Listed in the table are the electronic permittivity, static permittivity, minimum optical phonon frequency and elastic constant C44 of 7 crystals of space group R3m, computed with r2SCAN using the unnamed code.

```
crystal    electronic relative permittivity  static relative permittivity  min. optical phonon at Γ (cm⁻¹)  C44 (GPa)
ZnTe                                    7.7                            10                               31       21.0
ZnSe                                    6.3                             9                               38       25.1
ZnS                                     5.4                             8                               49       30.1
Be3CdSeS3                               5.5                             9                               48       33.1
KNbO3                                   4.9                            33                              186       34.0
TiSiC2                                 11.6                            18                              181       35.5
ZnBe3SeS3                               5.3                             8                               71       46.4
```

The elastic constant C44 is highest for ZnBe3SeS3 (46.4 GPa) and lowest for ZnTe (21.0 GPa). The minimum optical phonon frequency follows the elastic constant C44 fairly well here. In most pairs of crystals, the one with the higher elastic constant C44 also has the higher minimum optical phonon frequency.

Not every pair follows this pattern. Compare ZnBe3SeS3 and KNbO3: ZnBe3SeS3 has the higher elastic constant C44, 46.4 GPa to 34.0 GPa, and still its minimum optical phonon frequency, 71 cm⁻¹, is lower than the 186 cm⁻¹ of KNbO3. Compare ZnS 30.1 GPa, ZnSe 25.1 GPa, ZnTe 21.0 GPa. These crystals differ in one element only, taken from successive periods of the same group, and each step down brings a fall in elastic constant C44.